# Volume per atom, lattice parameter c and Fermi velocity of crystals of the WC type

The table lists the calculated volume per atom, lattice parameter c and Fermi velocity of 8 crystals of the WC type, obtained with PBE+rVV10L in VASP 6.6.1.

| crystal | volume per atom (Å³) | c (Å) | mean Fermi velocity (×10⁵ m/s) |
|---|---|---|---|
| VC | 9.289 | 2.672 | 2.783 |
| LiRh | 13.220 | 4.337 | 4.257 |
| MoC | 10.336 | 2.821 | 5.636 |
| MoP | 14.415 | 3.192 | 6.170 |
| MoN | 10.124 | 2.848 | 6.186 |
| WP | 14.530 | 3.211 | 6.800 |
| AuPt | 16.534 | 4.839 | 6.859 |
| InCu | 18.021 | 4.165 | 10.247 |

A larger volume per atom tends to go with a larger lattice parameter c. Although the volume per atom of WP is larger than that of LiRh (14.530 Å³ against 13.220 Å³), its lattice parameter c is smaller (3.211 Å against 4.337 Å). The largest lattice parameter c, 4.839 Å, belongs to AuPt, the smallest, 2.672 Å, to VC.